Results for crystals that contain aluminium: shear modulus, Debye temperature, volume per atom and Poisson's ratio

Using UPET and PET-OMat-S, we obtained the shear modulus, Debye temperature, volume per atom and Poisson's ratio of 8 crystals that contain aluminium, listed in the table that follows.

| crystal | structure | shear modulus (GPa) | elastic Debye temperature (K) | volume per atom (Å³) | Poisson's ratio |
|---|---|---|---|---|---|
| Al4InN5 | R-3m | 155.9 | 852.7 | 9.298 | 0.21 |
| Sc5AlInN7 | Cm | 127.7 | 751.9 | 11.339 | 0.23 |
| Al4CuIr5 | P4/mmm | 115.0 | 400.8 | 13.617 | 0.28 |
| TiTa8AlC6 | P-6m2 | 114.1 | 423.0 | 13.073 | 0.28 |
| Ti2Al3PtRu4 | R3m | 107.6 | 470.9 | 14.113 | 0.28 |
| TiTaAl9W | Fmm2 | 88.9 | 515.3 | 15.595 | 0.22 |
| Mn2Al4NiHg | Pmmm | 47.1 | 358.4 | 14.332 | 0.32 |
| La2Al3Ru | R-3m | 34.4 | 287.2 | 20.962 | 0.30 |

Crystals with a higher Poisson's ratio tend to have a lower Debye temperature, though not necessarily without exceptions. Compare Sc5AlInN7 and TiTaAl9W. Sc5AlInN7 has the higher Poisson's ratio, 0.23 against 0.22, yet the Debye temperature of Sc5AlInN7, at 751.9 K, is higher than the 515.3 K of TiTaAl9W. Looking at the Poisson's ratio, the largest value belongs to Mn2Al4NiHg (0.32) and the smallest to Al4InN5 (0.21).